# Calculated band gaps of crystals of space group Fm-3m

Calculations with r2SCAN in GPAW 26.7.0 were carried out for 11 crystals of space group Fm-3m, and the resulting band gaps are tabulated below. The geometries were taken from an earlier relaxation carried out with LDA. The mean atomic mass is not a result of the calculations but follows directly from the chemical formula. Calculations of this kind do not show whether all of these crystals can be made, and some of them exist only on paper.

```
crystal    band gap (eV)  mean atomic mass (u)
Ba2ZrSnO6           5.06                 58.06
Ba2ZrHfO6           3.97                 64.04
Ba2TiSnO6           3.60                 53.72
Sr2ZrTiO6           3.03                 41.03
Ba2ZrTiO6           2.90                 50.97
Sr2FeI6             1.30                110.28
La2TiRuO6           0.48                 52.28
FePb2I6             0.24                136.85
La2RuBiO6           0.00                 68.39
La2AlRuO6           0.00                 50.19
La2TiBiO6           0.00                 63.07
```

If the crystals are sorted by mean atomic mass, the values of band gap show no recognisable trend. If Ba2ZrTiO6 is compared with La2AlRuO6, the values of mean atomic mass, 50.97 u and 50.19 u, are seen to be close, while those of band gap, 2.90 eV and 0.00 eV, are not.